Calculated substitution energy and density of states near the Fermi level of arsenic-doped crystals

For 18 arsenic-doped crystals, the substitution energy and density of states near the Fermi level have been calculated with rev-vdW-DF2, using VASP. The results are collected in the table below.

<table>
<tr><th>crystal</th><th>crystal structure</th><th>defect</th><th>substitution energy (eV)</th><th>DOS within 0.4 eV of the Fermi level (states/eV per atom)</th></tr>
<tr><td>Pt3Se5S</td><td>Cm</td><td>As-doped, cell of 27 atoms</td><td>0.11</td><td>0.255</td></tr>
<tr><td>Pt5Se7S3</td><td>P3m1</td><td>As-doped, cell of 45 atoms</td><td>0.14</td><td>0.252</td></tr>
<tr><td>NbWTe3S</td><td>P3m1</td><td>As-doped, cell of 24 atoms</td><td>0.51</td><td>0.525</td></tr>
<tr><td>GeSnSe4</td><td>P2/m</td><td>As-doped, cell of 24 atoms</td><td>0.64</td><td>0.322</td></tr>
<tr><td>HfTiTe2Se2</td><td>Pm</td><td>As-doped, cell of 24 atoms</td><td>0.80</td><td>0.342</td></tr>
<tr><td>TiMoTe4</td><td>P-6m2</td><td>As-doped, cell of 24 atoms</td><td>0.80</td><td>0.420</td></tr>
<tr><td>MoSnSe4</td><td>P-6m2</td><td>As-doped, cell of 24 atoms</td><td>0.96</td><td>0.348</td></tr>
<tr><td>NbVSe2S2</td><td>P3m1</td><td>As-doped, cell of 24 atoms</td><td>1.09</td><td>0.623</td></tr>
<tr><td>Ti2TeSe3</td><td>P3m1</td><td>As-doped, cell of 24 atoms</td><td>1.42</td><td>0.638</td></tr>
<tr><td>NbMo3Se8</td><td>P-6m2</td><td>As-doped, cell of 36 atoms</td><td>1.43</td><td>0.369</td></tr>
<tr><td>TiMoSe2S2</td><td>P3m1</td><td>As-doped, cell of 24 atoms</td><td>1.57</td><td>0.372</td></tr>
<tr><td>TaWSeS3</td><td>P3m1</td><td>As-doped, cell of 24 atoms</td><td>1.59</td><td>0.563</td></tr>
<tr><td>TaWSe4</td><td>P-3m1</td><td>As-doped, cell of 36 atoms</td><td>1.66</td><td>0.394</td></tr>
<tr><td>HfTaSe4</td><td>P-3m1</td><td>As-doped, cell of 24 atoms</td><td>1.69</td><td>0.384</td></tr>
<tr><td>ZrPtSe2S2</td><td>P3m1</td><td>As-doped, cell of 24 atoms</td><td>2.17</td><td>0.194</td></tr>
<tr><td>TiMoS4</td><td>R3m</td><td>As-doped, cell of 24 atoms</td><td>2.23</td><td>0.336</td></tr>
<tr><td>NbWMo2S8</td><td>Pmm2</td><td>As-doped, cell of 24 atoms</td><td>2.31</td><td>0.324</td></tr>
<tr><td>TaWS4</td><td>P-6m2</td><td>As-doped, cell of 24 atoms</td><td>2.40</td><td>0.367</td></tr>
</table>

At the upper end of the range, As-doped Ti2TeSe3 reaches a density of states near the Fermi level of 0.638 states/eV per atom. At the lower end stands As-doped ZrPtSe2S2, with 0.194 states/eV per atom. The data do not show any evident connection between the density of states near the Fermi level and the substitution energy. For the 3 entries that contain platinum, the mean density of states near the Fermi level amounts to 0.234 states/eV per atom, as against 0.422 states/eV per atom for the remainder. All defects considered are neutral. Their energies are given for atoms exchanged with the pure elements.